We consider here 9 films that contain silicon, whose surface energy and mean nearest-neighbour distance were computed with PET-OMAD-S in UPET 0.3.1 and are listed in the table that follows.

| crystal | crystal structure | film | surface energy (J/m²) | mean nearest-neighbour distance (Å) |
|---|---|---|---|---|
| BaMgSi(100) | P4/nmm | 9.2 Å | 0.7 | 2.902 |
| SiGeO4(100) | P-42_1m | 8.6 Å | 1.1 | 1.769 |
| Si3GeC2(110) | C222_1 | 13.7 Å | 1.5 | 1.998 |
| CoNiSi2(100) | P2_1 | 4.5 Å | 1.5 | 2.276 |
| PtSi(001) | Pnma | 9.0 Å | 1.7 | 2.411 |
| HfSi(11-20) | NiAs type | 7.5 Å | 1.8 | 2.621 |
| Si2N2O(110) | Cmc2_1 | 18.8 Å | 1.9 | 1.663 |
| W2MoSi6(001) | Fmmm | 6.8 Å | 2.3 | 2.541 |
| WMoSi4(010) | Cmmm | 3.9 Å | 2.4 | 2.546 |

At 2.4 J/m², the surface energy of WMoSi4(010) is the highest in the table, whereas that of BaMgSi(100), at 0.7 J/m², is the lowest. Knowing the mean nearest-neighbour distance of a crystal in this set would tell one little about its surface energy.